For each of 8 crystals of space group P4/mmm, the elastic constant C13, Poisson's ratio and Young's modulus given in the table were obtained from MACE-MPA-0 calculations carried out with MACE 0.3.16.

\begin{tabular}{lrrr}
\hline
crystal & C13 (GPa) & Poisson's ratio & Young's modulus (GPa) \\
\hline
BaSnSO2 & 27 & 0.227 & 117.31 \\
CsKNb2O6 & 80 & 0.238 & 249.16 \\
La3TiAl2O9 & 137 & 0.267 & 278.45 \\
BaCaHf2O6 & 83 & 0.275 & 221.18 \\
GaInP2 & 43 & 0.287 & 108.50 \\
KHf2BiO6 & 103 & 0.328 & 171.93 \\
CaTiTeO2 & 8 & 0.334 & 77.72 \\
SrCaTa2O6 & 99 & 0.353 & 165.62 \\
\hline
\end{tabular}

With a Young's modulus of 278.45 GPa, La3TiAl2O9 stands at the top of the set. CaTiTeO2 stands at the bottom, with 77.72 GPa. For most pairs of crystals in the table, the one with the higher elastic constant C13 also has the higher Young's modulus. One departure from the trend concerns KHf2BiO6 and CsKNb2O6. With 103 GPa against 80 GPa, KHf2BiO6 has the higher elastic constant C13, but its Young's modulus (171.93 GPa) is lower than that of CsKNb2O6 (249.16 GPa).